**Crystals of the Cu3Au type: density, volume per atom, Fermi velocity and density of states near the Fermi level**

The table covers 13 crystals of the Cu3Au type. Its columns give the density, volume per atom, Fermi velocity and density of states near the Fermi level, as calculated with SCAN in GPAW.

| crystal | density (g/cm³) | volume per atom (Å³) | mean Fermi velocity (×10⁵ m/s) | DOS within 0.2 eV of the Fermi level (states/eV per atom) |
|---|---|---|---|---|
| Mg3In | 3.5 | 22.04 | 10.7 | 0.377 |
| YGa3 | 6.5 | 18.92 | 8.1 | 0.380 |
| LuGa3 | 9.0 | 17.75 | 8.3 | 0.355 |
| LiAu3 | 15.4 | 16.11 | 7.5 | 0.310 |
| InPt3 | 18.5 | 15.74 | 4.1 | 0.664 |
| ScPd3 | 9.7 | 15.59 | 4.0 | 0.602 |
| HfRu3 | 13.4 | 14.91 | 4.9 | 1.062 |
| HfRh3 | 13.6 | 14.89 | 4.8 | 0.753 |
| HfIr3 | 21.1 | 14.87 | 5.1 | 0.590 |
| Al3Cu | 4.1 | 14.66 | 12.2 | 0.357 |
| VPd3 | 10.6 | 14.49 | 3.1 | 0.772 |
| NiMo3 | 10.1 | 14.18 | 5.4 | 0.774 |
| LiPt3 | 17.8 | 13.79 | 6.4 | 0.486 |

The lowest Fermi velocity is found for VPd3, with 3.1 ×10⁵ m/s. The highest is found for Al3Cu, with 12.2 ×10⁵ m/s. The table shows a tendency. The higher the density of states near the Fermi level, the lower the Fermi velocity, in most cases. The tendency does not hold for NiMo3 and ScPd3. The density of states near the Fermi level of NiMo3 is higher: 0.774 states/eV per atom against 0.602 states/eV per atom. But its Fermi velocity is higher: 5.4 ×10⁵ m/s against 4.0 ×10⁵ m/s. The density of states near the Fermi level of Mg3In, 0.377 states/eV per atom, is higher than the 0.310 states/eV per atom of LiAu3. Even so, the Fermi velocity of Mg3In is higher, at 10.7 ×10⁵ m/s compared with 7.5 ×10⁵ m/s for LiAu3. This is also an exception. The density of states near the Fermi level of LuGa3 and Al3Cu is nearly the same (0.355 states/eV per atom and 0.357 states/eV per atom). Their Fermi velocity values, 8.3 ×10⁵ m/s and 12.2 ×10⁵ m/s, are clearly apart.